The table below lists the substitution energy, change in volume per atom and distance to the site's neighbours of 9 point defects in crystals that contain silicon, as I calculated them with SevenNet-0+D3(BJ) in SevenNet.

```
crystal    crystal structure                      defect  substitution energy (eV)  change in volume (%)  mean distance to neighbours (Å)
SiSn                wurtzite   P-doped, cell of 36 atoms                      −0.2                  0.13                            2.614
CrSi2                 P6_422   P-doped, cell of 27 atoms                       0.0                 −0.63                            2.481
HfSiC2                  P3m1  Al-doped, cell of 32 atoms                       1.2                  0.89                            2.028
Sc2Si2O7                C2/m  Al-doped, cell of 33 atoms                       1.8                  1.67                            1.756
Si3N4                 P6_3/m   S-doped, cell of 28 atoms                       3.3                  4.54                            2.110
Si5GeN8                   Pm   C-doped, cell of 42 atoms                       3.7                  0.76                            1.747
SnSiO4                  Cmmm  Sb-doped, cell of 24 atoms                       4.1                  6.00                            2.065
SiGeO4                  Cmmm  Cl-doped, cell of 24 atoms                       4.9                 13.71                            2.351
Hf2SiGeO8                I-4  In-doped, cell of 24 atoms                       8.1                  2.09                            2.288
```

As a rule, the change in volume per atom and the substitution energy rise together in this table, though not in every case. I note Al-doped Sc2Si2O7 and C-doped Si5GeN8 as one departure from the rule. The change in volume per atom of Al-doped Sc2Si2O7 (1.67 %) is larger than that of C-doped Si5GeN8 (0.76 %), and still its substitution energy, 1.8 eV, is lower than 3.7 eV.

For the crystals that contain germanium, 3 in all, the substitution energy averages 5.6 eV, while the others average 1.7 eV. Of the crystals listed, In-doped Hf2SiGeO8 has the highest substitution energy (8.1 eV) and P-doped SiSn the lowest substitution energy (−0.2 eV).

All defects are treated as neutral. Their energies refer to exchange of atoms with the pure elements.